# Calculated elastic constant C44, Poisson's ratio, elastic constant C11 and elastic constant C12 of crystals that contain gadolinium

Calculations with SevenNet-l3i5 in SevenNet 0.13.0 gave the elastic constant C44, Poisson's ratio, elastic constant C11 and elastic constant C12 of 13 crystals that contain gadolinium. The table below shows the results.

| crystal | C44 (GPa) | Poisson's ratio | C11 (GPa) | C12 (GPa) |
|---|---|---|---|---|
| GdBi (rock salt) | 9.43 | 0.3177 | 113.50 | 14 |
| GdSb (rock salt) | 14.16 | 0.2956 | 137.91 | 16 |
| GdAs (rock salt) | 24.52 | 0.2796 | 154.42 | 28 |
| GdYTe2 (P-6m2) | 35.04 | 0.3162 | 74.71 | 40 |
| GdP (rock salt) | 33.57 | 0.2814 | 174.62 | 42 |
| GdAgPb (P6_3/mmc) | 23.26 | 0.3328 | 105.86 | 56 |
| Gd8Se3SO8 (P-3m1) | 55.92 | 0.2926 | 163.82 | 76 |
| Gd8SeS3O8 (P-3m1) | 57.50 | 0.2927 | 173.88 | 81 |
| Gd2O3 (P-4m2) | 22.60 | 0.3323 | 187.20 | 102 |
| KGdRu2O6 (P4/mmm) | 51.72 | 0.3496 | 287.41 | 103 |
| LaGd2YO6 (P3m1) | 63.28 | 0.3775 | 213.51 | 131 |
| GdGa3O6 (R3) | 53.48 | 0.3302 | 275.30 | 147 |
| Gd2TiAlO6 (P4/mmm) | 73.14 | 0.3127 | 316.15 | 159 |

The table shows a tendency. The higher the elastic constant C44, the higher the elastic constant C12, in most cases. The tendency does not hold for GdYTe2 and Gd2O3. The elastic constant C44 of GdYTe2 is higher: 35.04 GPa against 22.60 GPa. But its elastic constant C12 is lower: 40 GPa against 102 GPa. Going down the group gives the series GdP 33.57 GPa, GdAs 24.52 GPa, GdSb 14.16 GPa, GdBi 9.43 GPa. The elastic constant C44 drops at every step. The elastic constant C44 of Gd2TiAlO6 is 73.14 GPa. This is the highest value in the table. The elastic constant C44 of GdBi is the lowest, at 9.43 GPa. The mean elastic constant C44 is 53.95 GPa for the 7 crystals that contain oxygen. It is 23.33 GPa for the rest.